## Crystals that contain fluorine: band gap, volume per atom and shear modulus

The table below lists the band gap, volume per atom and shear modulus of 10 crystals that contain fluorine. All values were calculated with BLYP in SIESTA 5.4.2. With BLYP, calculated band gaps tend to be smaller than measured ones, so the values here should be read with that in mind.

| crystal | structure | band gap (eV) | volume per atom (Å³) | shear modulus (GPa) |
|---|---|---|---|---|
| Cs4HI2F | Cmmm | 2.88 | 44.15 | 4.27 |
| Cs2IF | P4/mbm | 2.97 | 43.04 | 4.04 |
| YF3 | ReO3 type | 7.31 | 21.34 | 31.27 |
| CsRbGeF6 | F-43m | 5.58 | 20.61 | 4.38 |
| CsRbSiF6 | F-43m | 6.96 | 19.45 | 6.35 |
| InF3 | ReO3 type | 3.07 | 18.83 | 32.83 |
| SrF2 | fluorite | 6.64 | 17.28 | 32.44 |
| ScF3 | ReO3 type | 6.00 | 16.99 | 36.91 |
| CaF2 | fluorite | 7.01 | 14.38 | 36.22 |
| MgF2 | fluorite | 6.06 | 10.70 | 48.24 |

Crystals with a larger volume per atom mostly have a lower shear modulus, though this is a tendency and not a strict rule. Cs4HI2F and Cs2IF go against this trend. Cs4HI2F has the larger volume per atom of the two (44.15 Å³ against 43.04 Å³), yet its shear modulus (4.27 GPa) is higher than that of Cs2IF (4.04 GPa). Averaged over the 4 crystals that contain caesium, the shear modulus is 4.76 GPa. For the remaining crystals the mean is 36.32 GPa. The shear modulus ranges from 4.04 GPa for Cs2IF to 48.24 GPa for MgF2. Down the group, the shear modulus falls steadily: MgF2 48.24 GPa, CaF2 36.22 GPa, SrF2 32.44 GPa.